## Worked example: effective electron mass and band gap of crystals of three elements

For this exercise, 10 crystals of three elements were calculated with revPBE+D3(BJ) in CP2K 2026.2, and the table gives their effective electron mass and band gap. The structures were not relaxed with the same method: that step was done earlier with PBEsol.

```
crystal    structure  electron mass (mₑ)  band gap (eV)
NaInO2          R-3m                 0.3           2.19
Si3SnO8           C2                 0.8           3.72
Lu2ZnO4       I4/mmm                 0.3           0.75
LaLuO3          R-3c                 0.6           4.02
Li4HN         I4_1/a                 0.6           2.20
Ge3SnO8         Cmmm                 0.2           1.05
Al3Sb2P        I-4m2                 0.2           0.92
Cs3Sb2Cl9       P321                 0.9           2.19
SrSiN2          Cmce                 0.4           2.79
Al4Sb3As       P-43m                 0.2           0.83
```

Crystals with a larger effective electron mass mostly have a larger band gap as well. Not every pair follows this. Although Lu2ZnO4 has a larger effective electron mass than Ge3SnO8 (0.3 mₑ against 0.2 mₑ), its band gap is smaller (0.75 eV against 1.05 eV).

Measured band gaps are usually larger than those obtained with revPBE+D3(BJ).